For 10 crystals of space group R3m, mean nearest-neighbour distance and minimum direct gap were computed. The method was r2SCAN, and the program was VASP. The table shows the results.

```
crystal	mean nearest-neighbour distance (Å)	minimum direct gap (eV)
NaSeCN	1.69	3.84
B2AsP	1.99	2.94
Al4SbAsP2	2.42	1.11
Cd4HgS5	2.55	0.93
CdSnTe2	2.89	1.32
NaAlSeS	2.33	1.46
CdPb4Te4S	3.12	0.99
Ga5As2P3	2.38	1.48
CaZnIN	2.51	0.71
Zn3Cd2SeS4	2.41	1.74
```

Crystals with a larger mean nearest-neighbour distance mostly have a smaller minimum direct gap. CdSnTe2 and CaZnIN break the trend. The mean nearest-neighbour distance is larger for CdSnTe2 (2.89 Å) than for CaZnIN (2.51 Å). The minimum direct gap is larger for CdSnTe2 (1.32 eV) than for CaZnIN (0.71 eV). The minimum direct gap is largest for NaSeCN (3.84 eV) and smallest for CaZnIN (0.71 eV).